## The elastic constant C33, elastic constant C12 and Young's modulus of crystals that contain lithium

For 19 crystals that contain lithium, the elastic constant C33, elastic constant C12 and Young's modulus were calculated with MACE-MPA-0 using MACE, and the results are collected in the following table.

```
crystal,structure,C33 (GPa),C12 (GPa),Young's modulus (GPa)
Li16Ta2As8O,R-3,76.66,22.3,59
NaLiIn2O2,P4/mmm,280.22,29.2,97
Li2BiAsO6,R3,80.24,91.3,64
LiAg7O4,R-3m,57.98,65.2,14
LiAg3O2,R-3m,72.16,60.3,20
Li2Pd3SN8,R-3m,184.39,81.3,81
Na2LiSbO4,P-6m2,88.59,89.0,42
LiHgAs3O6,R3,52.22,25.0,22
Li2ZrN2,P-3m1,240.12,76.5,262
LiIn4Cu,I422,54.64,39.3,29
Li2TaPO6,R3,330.43,50.7,288
LiLaIn6,P4/mmm,56.48,26.9,47
Li2ZnSnS4,I-4,51.69,25.7,51
Li4CdRh2Pb,R3m,117.54,45.4,53
Li4Fe4BiAs3,P4mm,96.14,22.1,65
LiTiSnBiO6,R3,170.49,92.9,134
Li4ZnIn2Co,R3m,106.83,25.4,74
LiTaO2,P6_3/mmc,356.10,130.0,246
Li9Pb4,P6_3/mmc,59.67,22.3,29
```

Li2TaPO6 has the highest Young's modulus in the table, 288 GPa, and LiAg7O4 the lowest Young's modulus, 14 GPa. Where the Young's modulus is higher, the elastic constant C33 is mostly higher too. Against this trend, Li2ZnSnS4 has a higher Young's modulus than LiAg3O2 (51 GPa and 20 GPa), but an elastic constant C33 that is lower, 51.69 GPa as opposed to 72.16 GPa.